## Ionisation energy, minimum direct gap and electron affinity of sheets that contain oxygen

For 10 sheets that contain oxygen, ionisation energy, minimum direct gap and electron affinity were calculated with LDA using Quantum ESPRESSO. The results are tabulated below. Structural relaxation preceded these calculations and was done with rev-vdW-DF2.

| crystal | form | ionisation energy (eV) | minimum direct gap (eV) | electron affinity (eV) |
|---|---|---|---|---|
| MoO3 | single layer | 8.744 | 2.5 | 7.12 |
| WBr2O2 | 2 layers | 6.957 | 0.7 | 6.41 |
| PbHClO | 2 layers | 6.199 | 2.8 | 3.42 |
| ZnPtO2 | 2 layers | 5.990 | 0.8 | 5.33 |
| GeSnO2 | single layer | 5.857 | 2.1 | 4.16 |
| PdSeO3 | 2 layers | 5.424 | 1.2 | 4.45 |
| SnPbO2 | 4 layers | 5.003 | 1.6 | 4.14 |
| GePbO2 | 2 layers | 4.783 | 2.5 | 2.88 |
| SnO | 3 layers | 4.609 | 1.8 | 3.94 |
| PbO | 5 layers | 4.433 | 1.9 | 2.97 |

Crystals with a higher ionisation energy mostly have a larger electron affinity. The trend does not hold for PbHClO and PdSeO3. With 6.199 eV against 5.424 eV, the ionisation energy of PbHClO is higher, while its electron affinity, 3.42 eV against 4.45 eV, is smaller.